Worked example: band gap, surface energy and mean nearest-neighbour distance of films with (100) faces

In the table that follows, each of 9 films with (100) faces is listed with its band gap, surface energy and mean nearest-neighbour distance, as calculated in CP2K with PBE+D3(BJ).

\begin{tabular}{lrrrrr}
\hline
crystal & crystal structure & film & band gap (eV) & surface energy (J/m²) & mean nearest-neighbour distance (Å) \\
\hline
AlInO3(100) & C2/m & 12.8 Å & 2.377 & 0.7 & 1.85 \\
GeO2(100) & rutile & 8.8 Å & 1.786 & 1.2 & 1.88 \\
GeSnO4(100) & P-42\_1m & 9.2 Å & 1.298 & 1.2 & 1.92 \\
Zn3SO2(100) & Imm2 & 5.2 Å & 1.926 & 0.9 & 1.98 \\
SnO2(100) & rutile & 12.1 Å & 1.106 & 1.4 & 2.07 \\
CsGaS2(100) & C2/c & 10.7 Å & 2.434 & 0.3 & 2.58 \\
In5SbAs2P2(100) & Imm2 & 8.7 Å & 0.969 & 0.6 & 2.61 \\
SrSi(100) & Cmcm & 7.2 Å & 0.000 & 1.2 & 2.82 \\
CaAg(100) & Cmcm & 6.2 Å & 0.000 & 0.9 & 2.99 \\
\hline
\end{tabular}

The mean nearest-neighbour distance is largest for CaAg(100), at 2.99 Å, and smallest for AlInO3(100), at 1.85 Å. If we order the crystals by band gap, the mean nearest-neighbour distance mostly decreases along the list, so a larger band gap tends to come with a smaller mean nearest-neighbour distance. One exception is CsGaS2(100) compared with GeO2(100). Its band gap of 2.434 eV exceeds the 1.786 eV of GeO2(100), while its mean nearest-neighbour distance of 2.58 Å is larger than the 1.88 Å of GeO2(100).